For 11 crystals that contain titanium, the formation energy, Debye temperature and mean nearest-neighbour distance were calculated with SevenNet-l3i5. The program used was SevenNet. The table below shows the results.

```json
[
  {"crystal": "Ti3VN4", "structure": "Pm-3m", "formation energy (eV/atom)": -1.55, "elastic Debye temperature (K)": 720, "mean nearest-neighbour distance (Å)": 2.11},
  {"crystal": "Ti7CrN8", "structure": "P-3m1", "formation energy (eV/atom)": -1.41, "elastic Debye temperature (K)": 799, "mean nearest-neighbour distance (Å)": 2.13},
  {"crystal": "TiMoN", "structure": "Imma", "formation energy (eV/atom)": -0.91, "elastic Debye temperature (K)": 510, "mean nearest-neighbour distance (Å)": 2.08},
  {"crystal": "Ti4Ni4Si3Ge", "structure": "Pm", "formation energy (eV/atom)": -0.83, "elastic Debye temperature (K)": 459, "mean nearest-neighbour distance (Å)": 2.41},
  {"crystal": "TiTaV2C4", "structure": "P2/c", "formation energy (eV/atom)": -0.63, "elastic Debye temperature (K)": 692, "mean nearest-neighbour distance (Å)": 2.11},
  {"crystal": "TiNbSi3Ge", "structure": "C2", "formation energy (eV/atom)": -0.52, "elastic Debye temperature (K)": 493, "mean nearest-neighbour distance (Å)": 2.58},
  {"crystal": "Ti3VMn4B4", "structure": "Amm2", "formation energy (eV/atom)": -0.48, "elastic Debye temperature (K)": 680, "mean nearest-neighbour distance (Å)": 2.18},
  {"crystal": "TiTaSi2Ge2", "structure": "F222", "formation energy (eV/atom)": -0.42, "elastic Debye temperature (K)": 424, "mean nearest-neighbour distance (Å)": 2.61},
  {"crystal": "TiFeCu2Se4", "structure": "I-42m", "formation energy (eV/atom)": -0.41, "elastic Debye temperature (K)": 176, "mean nearest-neighbour distance (Å)": 2.44},
  {"crystal": "TiMo3", "structure": "Cmmm", "formation energy (eV/atom)": -0.08, "elastic Debye temperature (K)": 292, "mean nearest-neighbour distance (Å)": 2.72},
  {"crystal": "TiAg3", "structure": "P6_3/mmc", "formation energy (eV/atom)": 0.10, "elastic Debye temperature (K)": 221, "mean nearest-neighbour distance (Å)": 2.87}
]
```

The highest Debye temperature in the table belongs to Ti7CrN8 (799 K), and the lowest to TiFeCu2Se4 (176 K). The table shows a tendency for the formation energy to decrease as the Debye temperature increases. Some crystals do not fit this tendency.

Compare Ti3VMn4B4 and Ti4Ni4Si3Ge. Ti3VMn4B4 has the higher Debye temperature, 680 K against 459 K. Its formation energy, however, is higher: -0.48 eV/atom against -0.83 eV/atom. TiTaV2C4 and TiMoN break the tendency too. The Debye temperature of TiTaV2C4 is higher, at 692 K compared with 510 K for TiMoN, but its formation energy is higher, at -0.63 eV/atom compared with -0.91 eV/atom. The 3 crystals that contain vanadium have a mean Debye temperature of 697 K. The mean for the other crystals is 422 K.